This page collects 14 crystals of space group Pmma together with their maximum zone-centre phonon frequency without LO shift and minimum optical phonon frequency, which we calculated with MACE-MPA-0 using MACE 0.3.16. The mean atomic mass in the table was not calculated but simply worked out from each formula.

| crystal | max. phonon at Γ, no LO shift (cm⁻¹) | mean atomic mass (u) | min. optical phonon at Γ (cm⁻¹) |
|---|---|---|---|
| PdPt3SiGe | 316 | 132 | -99 |
| VCrB4 | 936 | 24 | 123 |
| IrMo | 193 | 144 | 104 |
| CaPbO2 | 295 | 70 | 64 |
| NbVO4 | 638 | 35 | -722 |
| BaCuO2 | 462 | 58 | 89 |
| CoPt | 211 | 127 | 76 |
| LuHfNO2 | 989 | 80 | -333 |
| Ni2PtSi | 305 | 85 | -71 |
| HfNi2Si | 560 | 81 | -64 |
| Al4CdCo | 375 | 47 | 34 |
| NbAlO4 | 731 | 31 | 86 |
| CrWO6 | 1012 | 41 | -390 |
| WMoO6 | 960 | 47 | -225 |

As a rule of thumb for this table, a higher maximum zone-centre phonon frequency without LO shift goes along with a lower mean atomic mass, though not in every case. The tendency does not hold for LuHfNO2 and NbVO4. Although the maximum zone-centre phonon frequency without LO shift of LuHfNO2 is higher (989 cm⁻¹ against 638 cm⁻¹), its mean atomic mass is higher than that of NbVO4 (80 u against 35 u). CrWO6 and VCrB4 also go against the tendency. The maximum zone-centre phonon frequency without LO shift of CrWO6 is higher at 1012 cm⁻¹, compared with 936 cm⁻¹ for VCrB4, but its mean atomic mass is higher, 41 u against 24 u. If we separate out the 3 crystals that contain platinum, their mean maximum zone-centre phonon frequency without LO shift is 277 cm⁻¹, against 650 cm⁻¹ for the remainder of the table.

The phonon frequencies below follow the usual convention of writing imaginary values as negative ones, which means that a structure with a negative entry is not stable in this form.